Here are calculated values for 15 single layers, covering band gap and electron affinity, obtained with LDA using Quantum ESPRESSO. The crystal structures were relaxed beforehand with r2SCAN.

```
crystal    band gap (eV)  electron affinity (eV)
SnO                2.961                   2.743
SiP                1.719                   4.240
NbS2Cl2            1.642                   4.253
MoSeS              1.499                   4.378
W2MoS6             1.641                   4.409
HfTe2I2            1.077                   4.428
LaTe2I2            1.142                   4.774
Pt2SnS6            1.390                   4.928
Sb2AsPS8           0.919                   4.938
Sb2AsPSe8          0.528                   4.993
PtSnS4             1.120                   5.152
Hf2Se3S            0.699                   5.242
SbBrO              1.698                   5.329
GeSn2Se6           0.307                   5.764
Zn3NiBr8           0.678                   5.817
```

SnO has the largest band gap in the table at 2.961 eV, while GeSn2Se6 has the smallest at 0.307 eV. Crystals with a larger band gap tend to have a smaller electron affinity, though the trend is not strict. One pair that goes against the trend is SbBrO and HfTe2I2. The band gap is 1.698 eV for SbBrO and 1.077 eV for HfTe2I2, while the electron affinity is 5.329 eV and 4.428 eV, so the electron affinity of SbBrO is larger despite its larger band gap. Averaged over the 4 entries that contain selenium, the band gap is 0.758 eV, while the remaining crystals average 1.453 eV.